### Results for films with (001) faces that contain silicon: work function, mean nearest-neighbour distance, density of states near the Fermi level and surface energy

Using VASP 6.6.1 at the r2SCAN level, we obtain the work function, mean nearest-neighbour distance, density of states near the Fermi level and surface energy of 9 films with (001) faces that contain silicon, listed in the table.

| crystal | crystal structure | film | work function (eV) | mean nearest-neighbour distance (Å) | DOS within 0.2 eV of the Fermi level (states/eV per atom) | surface energy (J/m²) |
|---|---|---|---|---|---|---|
| LaSi(001) | Pnma | 6.0 Å | 2.987 | 2.711 | 0.80 | 1.034 |
| HfNi2Si(001) | Pmma | 18.1 Å | 4.060 | 2.412 | 0.62 | 2.656 |
| HfSi(001) | Pnma | 10.4 Å | 4.075 | 2.549 | 0.56 | 2.495 |
| HfMo2Si6(001) | C222 | 13.0 Å | 4.178 | 2.524 | 0.36 | 2.113 |
| ZrTiSi4(001) | C2/m | 21.7 Å | 4.281 | 2.504 | 0.22 | 1.523 |
| NbIrSi(001) | Pnma | 10.9 Å | 4.287 | 2.478 | 0.63 | 2.989 |
| TiNbSi4(001) | C2/m | 21.5 Å | 4.429 | 2.484 | 0.40 | 1.586 |
| Ni2SiGe(001) | P2_1/m | 17.0 Å | 4.587 | 2.289 | 0.32 | 1.522 |
| NiSi(001) | P2_13 | 8.9 Å | 4.804 | 2.309 | 0.28 | 0.915 |

- NiSi(001) has the largest work function in the table (4.804 eV), and LaSi(001) has the smallest work function (2.987 eV).
- In most cases a larger mean nearest-neighbour distance comes with a smaller work function.
- A comparison of ZrTiSi4(001) and HfNi2Si(001) runs against this tendency. ZrTiSi4(001) has the larger mean nearest-neighbour distance of the two (2.504 Å against 2.412 Å), while its work function (4.281 eV) is larger than that of HfNi2Si(001) (4.060 eV).
- The mean work function is 4.484 eV among the 3 crystals that contain nickel and 4.040 eV among the others.